We calculate the maximum gap near the Fermi level and defect formation energy of 9 point defects in crystals that contain selenium with r2SCAN, using VASP 6.6.1, and collect the results in the table below.

```
crystal,crystal structure,defect,max. gap near the Fermi level (eV),defect formation energy (eV)
GeSn2Te2Se,P3m1,"O interstitial, cell of 25 atoms",0.32,-0.83
Sb4Te3Se3,–,"Te vacancy (site 1 of 3), sheet, cell of 19 atoms",0.58,1.40
MgCdSe2,R3m,"Cd-on-Mg antisite, cell of 28 atoms",1.78,1.43
TiHg4GeSe8,C2,"Se vacancy (site 3 of 4), cell of 27 atoms",1.21,1.86
Cd5HgSe5S,R3,"Se vacancy (site 3 of 3), cell of 23 atoms",0.89,2.38
Cd3TeSeS,P3m1,"S vacancy, cell of 23 atoms",0.65,3.08
Zn5CdTeSe5,Cm,"Zn vacancy (site 3 of 5), cell of 35 atoms",1.64,3.49
Mg3Zn2CdSe6,P3m1,"Se vacancy (site 2 of 6), cell of 35 atoms",1.85,4.18
Mg8TeSe3S4,P3m1,"S vacancy (site 3 of 4), cell of 47 atoms",1.95,4.91
```

With 1.95 eV, the S vacancy in Mg8TeSe3S4 tops the table in maximum gap near the Fermi level, and the O interstitial in GeSn2Te2Se comes last with 0.32 eV. In most cases, the crystal with the higher defect formation energy also has the larger maximum gap near the Fermi level. The S vacancy in Cd3TeSeS departs from this trend: its defect formation energy is higher than that of the Cd-on-Mg antisite in MgCdSe2 (3.08 eV against 1.43 eV), yet its maximum gap near the Fermi level is smaller (0.65 eV against 1.78 eV). Separating the 3 crystals that contain magnesium from the rest gives mean values of maximum gap near the Fermi level of 1.86 eV and 0.88 eV, respectively.